Summary of density, mean nearest-neighbour distance and formation energy across crystals that contain silicon

I've put the density, mean nearest-neighbour distance and formation energy of 10 crystals that contain silicon into the table below. The figures come from PW91 calculations run in SIESTA. I worked out the mean atomic mass from each formula, so it isn't a product of the calculations.

| crystal | structure | density (g/cm³) | mean nearest-neighbour distance (Å) | mean atomic mass (u) | formation energy (eV/atom) |
|---|---|---|---|---|---|
| ZrTiSi2O8 | P-4m2 | 1.995 | 1.682 | 27 | -2.9155 |
| Si9C | I-4m2 | 2.385 | 2.268 | 26 | 0.1645 |
| Li2SiO3 | Cmc2_1 | 2.451 | 1.745 | 15 | -2.5276 |
| BaSi6 | Cmcm | 3.547 | 2.540 | 44 | -0.1268 |
| ZrTiSiGe | P2_1 | 5.806 | 2.584 | 60 | -0.7437 |
| Si2PbC3 | P3m1 | 6.256 | 1.949 | 50 | 0.5809 |
| PdSi | P2_13 | 7.572 | 2.594 | 67 | -0.3427 |
| HfSi | NiAs type | 8.513 | 2.726 | 103 | -0.4562 |
| WSi | CsCl type | 12.211 | 2.655 | 106 | 0.1790 |
| PtIr3Si2Ge2 | Pm | 12.914 | 2.448 | 122 | -0.4592 |

In most cases a higher mean atomic mass goes with a larger mean nearest-neighbour distance, although there are exceptions. The trend breaks down for PtIr3Si2Ge2 and PdSi. Although PtIr3Si2Ge2 has the higher mean atomic mass of the two (122 u and 67 u), its mean nearest-neighbour distance is smaller than that of PdSi (2.448 Å and 2.594 Å). HfSi has the largest mean nearest-neighbour distance in the table, at 2.726 Å, and ZrTiSi2O8 the smallest, at 1.682 Å.

The calculations don't establish that all of these crystals can be made. Some are purely hypothetical.